**Crystals of space group Cmcm: electron–phonon coupling constant and formation energy**

For 9 crystals of space group Cmcm, electron–phonon coupling constant and formation energy were calculated with r2SCAN using the unnamed code. The results are tabulated below.

| crystal | electron–phonon coupling λ | formation energy (eV/atom) |
|---|---|---|
| Nb3Mo | 0.778 | -0.0589 |
| V3Mo | 0.869 | -0.0759 |
| Ta3Mo | 0.654 | -0.0823 |
| Ta3Ru | 0.287 | -0.2702 |
| Ir2W | 0.379 | -0.3027 |
| V3Ru | 0.249 | -0.3414 |
| Ti3Ru | 0.540 | -0.3969 |
| NbV2C | 0.244 | -0.4527 |
| HfGe | 0.330 | -0.6700 |

The largest electron–phonon coupling constant is found for V3Mo and the smallest electron–phonon coupling constant for NbV2C, at 0.869 and 0.244. In most cases, the electron–phonon coupling constant increases as the formation energy does. An exception: the formation energy of Ta3Ru is higher than that of Ti3Ru (-0.2702 eV/atom against -0.3969 eV/atom), whereas its electron–phonon coupling constant is smaller (0.287 against 0.540).